A survey of effective hole mass and mean nearest-neighbour distance in crystals of four elements

The table summarizes PBE results from VASP 6.6.1 for the effective hole mass and mean nearest-neighbour distance of 20 crystals of four elements.

| crystal | hole mass (mₑ) | mean nearest-neighbour distance (Å) |
|---|---|---|
| YTi2TaO8 (I-4m2) | 3.96 | 1.87 |
| ScInCu2O4 (P-3m1) | 2.90 | 1.93 |
| Hf2SiGeO8 (Cmm2) | 2.09 | 1.89 |
| Li4TaNb3O12 (R3) | 2.05 | 1.93 |
| Y2ZrCdO6 (P2_1/c) | 1.32 | 2.16 |
| NaScHf2O6 (I-42m) | 1.25 | 2.14 |
| MgSc4ZnO8 (F-43m) | 1.09 | 2.07 |
| CaAl4PbSe8 (P422) | 1.08 | 2.53 |
| ZrHfPb2O6 (I4/m) | 0.81 | 2.21 |
| CdW2SnO8 (P2) | 0.79 | 1.93 |
| Rb2PdBiAs (Amm2) | 0.74 | 2.98 |
| Sc6AlInN8 (Pm) | 0.61 | 2.21 |
| Mg3Zn4CdS8 (Pm) | 0.56 | 2.39 |
| Mg5MnTe4Se2 (Cm) | 0.48 | 2.65 |
| Sc4AlInN6 (Pmmm) | 0.44 | 2.21 |
| Mg3Zn4Se5S2 (R3m) | 0.40 | 2.47 |
| CuAuHgI4 (P222) | 0.38 | 2.70 |
| Zn2Cd2SeS3 (Fmm2) | 0.30 | 2.44 |
| Zn5Cd5Se8S2 (Cm) | 0.25 | 2.51 |
| Al4Ga3As3P4 (R3m) | 0.21 | 2.41 |

In this set the effective hole mass and the mean nearest-neighbour distance pull in opposite directions: where the effective hole mass is larger, the mean nearest-neighbour distance is mostly smaller. Not every crystal follows this pattern. Compare CaAl4PbSe8 and Sc4AlInN6, whose effective hole mass values are 1.08 mₑ and 0.44 mₑ, respectively. Although the effective hole mass of CaAl4PbSe8 is larger, its mean nearest-neighbour distance (2.53 Å) is larger than that of Sc4AlInN6 (2.21 Å).